**Computed values: density and mean nearest-neighbour distance of crystals of three elements**

VASP was used with rev-vdW-DF2 to calculate the density and mean nearest-neighbour distance of 9 crystals of three elements. The table gives the results. The mean atomic mass was worked out from the formula. The calculations did not produce it.

\begin{tabular}{lrrrr}
\hline
crystal & structure & density (g/cm³) & mean nearest-neighbour distance (Å) & mean atomic mass (u) \\
\hline
PtWTe4 & Cm & 9.4 & 2.6868 & 148 \\
Mo3As2P & P-62c & 8.3 & 2.5146 & 78 \\
TaVO4 & P-4m2 & 8.2 & 1.9924 & 49 \\
HfSeS & P6\_3mc & 6.9 & 2.6037 & 97 \\
Zr4CN2 & I-4m2 & 6.8 & 2.2612 & 58 \\
Au2WS4 & P-42m & 6.8 & 2.3365 & 101 \\
Ge2Sn3C & P3m1 & 6.1 & 2.3789 & 86 \\
NiBrCl & Cc & 4.1 & 2.2272 & 58 \\
AlB2P3 & Fmm2 & 2.1 & 1.9214 & 24 \\
\hline
\end{tabular}

Where the mean nearest-neighbour distance is larger, the density is mostly higher too. Ge2Sn3C is an exception. Its mean nearest-neighbour distance is larger than that of TaVO4, 2.3789 Å against 1.9924 Å. Yet its density is lower, 6.1 g/cm³ against 8.2 g/cm³. PtWTe4 has the highest density in the table, at 9.4 g/cm³. AlB2P3 has the lowest, at 2.1 g/cm³.